## Table: surface energy, mean nearest-neighbour distance, minimum direct gap and electron affinity for films with (11-20) faces

This table lists the surface energy, mean nearest-neighbour distance, minimum direct gap and electron affinity of 8 films with (11-20) faces. All values were calculated with PBEsol in Quantum ESPRESSO.

```
crystal           crystal structure   film  surface energy (J/m²)  mean nearest-neighbour distance (Å)  minimum direct gap (eV)  electron affinity (eV)
In2SbP(11-20)                   R3m  6.6 Å                   0.51                                2.607                      0.5                   4.595
ZnCdSe2(11-20)                  R3m  8.3 Å                   0.32                                2.454                      1.6                   4.157
AlGa3As3P(11-20)                R3m  7.9 Å                   0.74                                2.399                      1.5                   4.173
ZnPbS2(11-20)                   R3m  5.8 Å                   0.36                                2.383                      1.9                   3.700
Si5Ge4C(11-20)                  R3m  3.8 Å                   0.74                                2.193                      0.7                   4.501
Li4NCl(11-20)                  R-3m  5.4 Å                   0.56                                1.983                      1.5                   1.621
ScGaN2(11-20)                   R3m  8.3 Å                   1.48                                1.949                      1.6                   2.705
NaNbO3(11-20)                   R3c  8.2 Å                   1.03                                1.946                      2.9                   4.312
```

For ScGaN2(11-20) the surface energy is 1.48 J/m². No crystal in the table goes above that. For ZnCdSe2(11-20) it is 0.32 J/m², and none goes below. A rough rule holds in this set. A higher surface energy tends to come with a smaller mean nearest-neighbour distance. Treat it as a tendency only. Here is a case that breaks the rule. AlGa3As3P(11-20) has a surface energy of 0.74 J/m², Li4NCl(11-20) one of 0.56 J/m². So the surface energy is higher for AlGa3As3P(11-20). Its mean nearest-neighbour distance is 2.399 Å, though, and that is larger than 1.983 Å for Li4NCl(11-20).